### Distance to the site's neighbours, density of states near the Fermi level and change in volume per atom of titanium-doped crystals

This brief covers 13 titanium-doped crystals. Their distance to the site's neighbours, density of states near the Fermi level and change in volume per atom were calculated with PBE, run in VASP.

| crystal | crystal structure | defect | mean distance to neighbours (Å) | DOS within 0.4 eV of the Fermi level (states/eV per atom) | change in volume (%) |
|---|---|---|---|---|---|
| W3MoSi7Ge | Amm2 | Ti-doped, cell of 24 atoms | 2.628 | 0.231 | 0.4 |
| TaSiC2 | P3m1 | Ti-doped, +1.5% biaxial strain in the (0001) plane, cell of 32 atoms | 2.073 | 0.237 | -0.4 |
| MoN | P6_3/mmc | Ti-doped, cell of 32 atoms | 2.137 | 0.377 | -0.4 |
| TaWMoP3 | P3m1 | Ti-doped, cell of 24 atoms | 2.511 | 0.418 | -0.4 |
| Nb2N | CdI2 type | Ti-doped, cell of 27 atoms | 2.110 | 0.456 | -0.5 |
| HfNbC2 | Pmmm | Ti-doped, +0.8% biaxial strain in the (100) plane, cell of 32 atoms | 2.248 | 0.291 | -0.6 |
| TaNb2C3 | P-3m1 | Ti-doped, cell of 24 atoms | 2.217 | 0.351 | -0.7 |
| ZrAlB4 | Pmmm | Ti-doped, +1% biaxial strain in the (001) plane, cell of 24 atoms | 2.464 | 0.188 | -0.7 |
| NbW2CN2 | P3m1 | Ti-doped, cell of 24 atoms | 2.258 | 0.243 | -0.8 |
| NaPt2 | cubic Laves | Ti-doped, cell of 24 atoms | 3.136 | 0.530 | -0.8 |
| Zr2HfCN2 | I4mm | Ti-doped, cell of 30 atoms | 2.284 | 0.261 | -0.9 |
| ZrHf2C3 | P-3m1 | Ti-doped, cell of 24 atoms | 2.287 | 0.149 | -1.7 |
| YC2 | Immm | Ti-doped, +1% biaxial strain in the (100) plane, cell of 24 atoms | 2.516 | 0.313 | -2.1 |

The density of states near the Fermi level of Ti-doped NaPt2 is the highest in the table, at 0.530 states/eV per atom, and that of Ti-doped ZrHf2C3 the lowest, at 0.149 states/eV per atom. In this table the change in volume per atom and the density of states near the Fermi level show no clear relation. The mean density of states near the Fermi level is 0.199 states/eV per atom over the 3 crystals that contain zirconium and 0.345 states/eV per atom over the remainder.